The table below collects the formation energy, maximum zone-centre phonon frequency without LO shift and minimum optical phonon frequency for 15 crystals of four elements. Every value comes from a MACE-MPA-0 calculation carried out in MACE.

| crystal | formation energy (eV/atom) | max. phonon at Γ, no LO shift (cm⁻¹) | min. optical phonon at Γ (cm⁻¹) |
|---|---|---|---|
| GeSnTeSe (R3m) | -0.270 | 168 | 58.6 |
| Ti2ZnCdO6 (R3) | -2.471 | 687 | 113.3 |
| YAl2Ga5O12 (R3) | -2.445 | 688 | 115.9 |
| SiGe2SnO8 (C2/m) | -1.995 | 792 | 149.0 |
| AlB2Sb2P (P3m1) | 0.223 | 589 | 11.3 |
| Ni3Pt3Si2Ge (Pm) | -0.515 | 385 | 61.9 |
| AlNiCuAg (P4mm) | -0.189 | 268 | 114.9 |
| Al2CuPt2Ir (P-4m2) | -0.289 | 303 | -83.0 |
| ScInC3N6 (R3c) | -0.431 | 2295 | 70.7 |
| La2Y2Al2O9 (P3m1) | -3.094 | 686 | -139.9 |
| HfTi2SiO8 (C2/m) | -3.157 | 801 | -162.9 |
| Sc2CuPbO6 (P-6m2) | -2.109 | 629 | -92.3 |
| Ge3Sn2Te4Se (R3m) | -0.209 | 172 | 29.2 |
| Pt3IrSi3Ge (Pm) | -0.642 | 382 | 38.8 |
| CaZnCdS3 (P3m1) | -1.053 | 313 | 28.2 |

The formation energy is highest for AlB2Sb2P, with 0.223 eV/atom, and lowest for HfTi2SiO8, with -3.157 eV/atom. Looking at the formation energy and the maximum zone-centre phonon frequency without LO shift side by side, one tends to fall as the other rises: a higher formation energy mostly comes with a lower maximum zone-centre phonon frequency without LO shift. Set against La2Y2Al2O9, ScInC3N6 breaks the pattern: with -0.431 eV/atom its formation energy is higher than the -3.094 eV/atom of La2Y2Al2O9, but with 2295 cm⁻¹ its maximum zone-centre phonon frequency without LO shift is higher than the 686 cm⁻¹ of La2Y2Al2O9. Averaged over the 6 crystals that contain oxygen, the formation energy is -2.545 eV/atom. For the remaining crystals the mean is -0.375 eV/atom.

Readers of the phonon tables should take any negative frequency to mean an imaginary frequency, and a structure that shows one is not stable in the form in which it was computed.